Computed band gaps of selected crystals that contain tin

This table holds calculated band gaps for 11 crystals that contain tin. The calculations were done in GPAW at the GLLB-SC level. The crystal structures had been relaxed with PBEsol before these calculations. Unlike the other columns, the mean atomic mass is taken from the formula, not from the calculations.

| crystal | structure | mean atomic mass (u) | band gap (eV) |
|---|---|---|---|
| Ge2SnO6 | C222 | 40 | 5.34 |
| Sr2HfSnO6 | P4/mmm | 57 | 5.21 |
| Zn2SiSnO6 | R3 | 37 | 4.50 |
| HfSnO3 | cubic perovskite | 69 | 3.49 |
| SiSn3O8 | R-3 | 43 | 3.31 |
| HfSnS4 | I-4 | 71 | 2.90 |
| GeSn3O8 | Pmmm | 46 | 2.70 |
| Cd2SnO4 | Pbam | 58 | 2.03 |
| ZnHgSnSe4 | I-4 | 100 | 1.50 |
| Na2CdSnSe4 | C2/m | 74 | 0.92 |
| Si3GeSn2 | Imm2 | 66 | 0.42 |

If one sorts the crystals by mean atomic mass, the band gap mostly moves the other way: a higher mean atomic mass tends to come with a smaller band gap. Compare HfSnO3 with GeSn3O8. The mean atomic mass of HfSnO3 is higher (69 u against 46 u), while its band gap is larger (3.49 eV against 2.70 eV), contrary to the tendency.

The band gap ranges from 0.42 eV for Si3GeSn2 to 5.34 eV for Ge2SnO6. The 7 crystals that contain oxygen have a mean band gap of 3.80 eV. For the others, the mean is 1.44 eV. The mean atomic mass hardly differs between Sr2HfSnO6 (57 u) and Cd2SnO4 (58 u), while the band gap does: 5.21 eV for Sr2HfSnO6, 2.03 eV for Cd2SnO4.